### Minimum direct gap and formation energy across a set of crystals of four elements

For 15 crystals of four elements, we collect here the minimum direct gap and formation energy as calculated with r2SCAN using GPAW.

```
crystal	structure	minimum direct gap (eV)	formation energy (eV/atom)
AlIn2SbP2	Imm2	0.7	-0.3550
Al4Sb2AsP	Cm	0.9	-0.4195
AlGa4InAs6	P3m1	0.6	-0.4468
Be2Hg2SeS3	P3m1	0.8	-0.5503
MgHgTeSe	Pmm2	0.9	-0.7350
MgPb2SeS2	I4/mmm	1.5	-0.9270
YSc2In3N6	C2/m	2.5	-0.9906
ScAgTeS	I2_12_12_1	1.7	-1.0460
K6TaNbSe8	R3	2.2	-1.3329
Ti2SnPb3O9	Cm	3.0	-2.2023
Cs2LiLuCl6	Fm-3m	5.9	-2.4463
HfTiPb2O6	Imm2	3.2	-2.6273
YHfNO2	Pmma	1.5	-2.7847
Ba2TiSnO6	Pmm2	3.2	-2.9132
SrCaZr2O6	Imm2	4.3	-3.5834
```

In this set the formation energy and the minimum direct gap pull in opposite directions: where the formation energy is higher, the minimum direct gap is mostly smaller. YSc2In3N6 does not fit this tendency: its formation energy is higher than that of YHfNO2 (−0.9906 eV/atom against −2.7847 eV/atom), yet its minimum direct gap is larger (2.5 eV against 1.5 eV). Cs2LiLuCl6 and Ba2TiSnO6 also go against the tendency. With −2.4463 eV/atom, Cs2LiLuCl6 has the higher formation energy of the two (Ba2TiSnO6: −2.9132 eV/atom), but its minimum direct gap of 5.9 eV is larger than the 3.2 eV found for Ba2TiSnO6. Taken as a group, the 3 crystals that contain aluminium show a mean minimum direct gap of 0.7 eV. For the remaining crystals the mean is 2.6 eV. At one end of the range sits Cs2LiLuCl6, with a minimum direct gap of 5.9 eV. At the other end is AlGa4InAs6, with 0.6 eV.